## Worked example: Debye temperature and Young's modulus of crystals of space group Immm

For this exercise we take 13 crystals of space group Immm and tabulate their Debye temperature and Young's modulus, values that were calculated with PET-OMAD-S using UPET 0.3.1.

| crystal | elastic Debye temperature (K) | Young's modulus (GPa) |
|---|---|---|
| Y2InN3 | 511.37 | 232.6 |
| Pb5SeS4 | 197.06 | 63.4 |
| Si3SnO8 | 858.00 | 372.6 |
| HfTa2C3 | 499.63 | 408.2 |
| Zr3Hf2C2N3 | 576.03 | 379.0 |
| Li9Bi2Sb | 262.59 | 49.4 |
| La3Si2N3O4 | 549.92 | 244.2 |
| Ag5Br2Cl3 | 144.39 | 25.1 |
| WSi3O8 | 813.03 | 403.3 |
| Ti3CN2 | 914.02 | 452.6 |
| YIn2N3 | 484.08 | 228.5 |
| WSn3O8 | 453.13 | 191.4 |
| WGe3O8 | 616.22 | 294.8 |

There is a general tendency for the Debye temperature to be higher in crystals whose Young's modulus is higher, even if not every pair follows it. One exception is HfTa2C3 compared with WGe3O8. Its Young's modulus of 408.2 GPa exceeds the 294.8 GPa of WGe3O8, while its Debye temperature of 499.63 K is lower than the 616.22 K of WGe3O8. If we split the table, the 3 crystals that contain carbon come to a mean Young's modulus of 413.3 GPa, and the remaining ones to 210.5 GPa.